### Table of effective electron mass, Debye temperature and bulk modulus for crystals of space group Cm that contain oxygen

We calculated the effective electron mass, Debye temperature and bulk modulus of 10 crystals of space group Cm that contain oxygen with PBEsol in the unnamed code. The results are collected in the table below.

```json
[
  {"crystal": "Zn2AlAgS3O", "electron mass (mₑ)": 0.2, "elastic Debye temperature (K)": 318, "bulk modulus (GPa)": 81.8},
  {"crystal": "AlGa3O6", "electron mass (mₑ)": 0.3, "elastic Debye temperature (K)": 585, "bulk modulus (GPa)": 174.9},
  {"crystal": "NbIn2SbO8", "electron mass (mₑ)": 0.4, "elastic Debye temperature (K)": 352, "bulk modulus (GPa)": 153.1},
  {"crystal": "NbGa2SbO8", "electron mass (mₑ)": 0.4, "elastic Debye temperature (K)": 479, "bulk modulus (GPa)": 172.1},
  {"crystal": "Gd3GaO6", "electron mass (mₑ)": 0.5, "elastic Debye temperature (K)": 259, "bulk modulus (GPa)": 52.6},
  {"crystal": "NbAl2SbO8", "electron mass (mₑ)": 0.6, "elastic Debye temperature (K)": 590, "bulk modulus (GPa)": 178.4},
  {"crystal": "Sc2SiSnO7", "electron mass (mₑ)": 0.6, "elastic Debye temperature (K)": 497, "bulk modulus (GPa)": 123.2},
  {"crystal": "Ba2CuAgO3", "electron mass (mₑ)": 0.8, "elastic Debye temperature (K)": 214, "bulk modulus (GPa)": 48.5},
  {"crystal": "LuY3O6", "electron mass (mₑ)": 0.8, "elastic Debye temperature (K)": 380, "bulk modulus (GPa)": 153.5},
  {"crystal": "NbVMn2O7", "electron mass (mₑ)": 2.0, "elastic Debye temperature (K)": 396, "bulk modulus (GPa)": 107.8}
]
```

NbAl2SbO8 has the highest bulk modulus, 178.4 GPa. Ba2CuAgO3 has the lowest, 48.5 GPa. As a rule of thumb for this table, the higher the Debye temperature, the higher the bulk modulus. Not every pair of crystals follows it.

The tendency does not hold for Sc2SiSnO7 and LuY3O6. For Sc2SiSnO7, the Debye temperature is 497 K and the bulk modulus is 123.2 GPa. For LuY3O6, they are 380 K and 153.5 GPa. So Sc2SiSnO7 has the higher Debye temperature but the lower bulk modulus. NbVMn2O7 and NbIn2SbO8 break the tendency too. The Debye temperature of NbVMn2O7 is higher, at 396 K compared with 352 K for NbIn2SbO8, but its bulk modulus is lower, at 107.8 GPa compared with 153.1 GPa. Consider the series NbAl2SbO8 178.4 GPa, NbGa2SbO8 172.1 GPa, NbIn2SbO8 153.1 GPa. One element is replaced by the next one down the same group, and each time the bulk modulus decreases.